## How films that contain arsenic compare in band gap, ionisation energy and electron affinity

Here are 12 films that contain arsenic, each with its band gap, ionisation energy and electron affinity. The numbers come from calculations with r2SCAN, run in VASP. A separate method, PBEsol, was used to relax the structures first.

| crystal | crystal structure | film | band gap (eV) | ionisation energy (eV) | electron affinity (eV) |
|---|---|---|---|---|---|
| Al5As2P3(11-20) | R3m | 5.9 Å | 0.6 | 5.7 | 5.13 |
| Cd2AsCl(11-20) | P3m1 | 4.4 Å | 2.1 | 5.7 | 3.62 |
| MgSiAs2(110) | I-42d | 8.4 Å | 1.1 | 5.4 | 4.33 |
| GaIn4Sb3As2(11-20) | R3m | 6.7 Å | 0.4 | 4.9 | 4.47 |
| InAs(110) | zinc blende | 12.9 Å | 0.9 | 5.1 | 4.20 |
| CdGeAs2(110) | I-42d | 8.4 Å | 0.7 | 5.2 | 4.44 |
| GaIn4As5(11-20) | R3m | 4.2 Å | 1.8 | 5.3 | 3.53 |
| GaInAsN(11-20) | – | 7 Å, As at the surface | 0.2 | 4.7 | 4.43 |
| In2SbAs(110) | – | 9 Å, As at the surface | 0.9 | 4.9 | 4.02 |
| AlGa4As5(100) | I-4 | 13.5 Å | 1.0 | 4.7 | 3.68 |
| In3SbAs2(110) | – | 13 Å, Sb at the surface | 0.7 | 4.7 | 4.03 |
| Al2AsP(11-20) | R3m | 7.9 Å | 1.6 | 5.8 | 4.29 |

Cd2AsCl(11-20) has the largest band gap in the table. The smallest belongs to GaInAsN(11-20). As a rule, the band gap is smaller where the electron affinity is larger. The tendency does not hold for MgSiAs2(110) and In3SbAs2(110). Of the two, MgSiAs2(110) has the larger electron affinity, at 4.33 eV compared with 4.03 eV. But its band gap of 1.1 eV is larger than the 0.7 eV of In3SbAs2(110). The electron affinity barely separates Cd2AsCl(11-20) (3.62 eV) from AlGa4As5(100) (3.68 eV). The band gap does, at 2.1 eV and 1.0 eV.